### Calculated lattice parameter b, effective electron mass and lattice parameter a for crystals of space group P2/m that contain nitrogen

The table below lists lattice parameter b, effective electron mass and lattice parameter a for 12 crystals of space group P2/m that contain nitrogen. All values were calculated with PBE in VASP 6.6.1.

<table>
<tr><th>crystal</th><th>b (Å)</th><th>electron mass (mₑ)</th><th>a (Å)</th></tr>
<tr><td>Y6ScInN8</td><td>3.43</td><td>0.24</td><td>5.95</td></tr>
<tr><td>YAl5N6</td><td>3.00</td><td>0.44</td><td>5.21</td></tr>
<tr><td>YSc2AlN4</td><td>3.21</td><td>0.22</td><td>5.56</td></tr>
<tr><td>YSc2Al3N6</td><td>3.11</td><td>0.30</td><td>5.54</td></tr>
<tr><td>LaSc2AlN4</td><td>3.22</td><td>0.27</td><td>5.79</td></tr>
<tr><td>Sc5InN6</td><td>3.22</td><td>0.28</td><td>5.58</td></tr>
<tr><td>Ca3Mg3N4</td><td>3.78</td><td>0.13</td><td>5.75</td></tr>
<tr><td>Sc5Al3N8</td><td>3.09</td><td>0.23</td><td>5.39</td></tr>
<tr><td>ScAlIn2N4</td><td>3.20</td><td>0.14</td><td>5.53</td></tr>
<tr><td>Sc2AlIn3N6</td><td>3.22</td><td>0.12</td><td>5.59</td></tr>
<tr><td>Mg3Zn3N4</td><td>3.44</td><td>0.18</td><td>5.47</td></tr>
<tr><td>YSc2InN4</td><td>3.31</td><td>0.29</td><td>5.69</td></tr>
</table>

The largest lattice parameter a belongs to Y6ScInN8, with 5.95 Å. The smallest belongs to YAl5N6, with 5.21 Å. Crystals with a larger lattice parameter b mostly have a larger lattice parameter a as well. It is a tendency, not a strict rule. Mg3Zn3N4 is one case that doesn't fit. Its lattice parameter b of 3.44 Å is larger than the 3.22 Å of LaSc2AlN4. Its lattice parameter a of 5.47 Å is smaller than the 5.79 Å of LaSc2AlN4.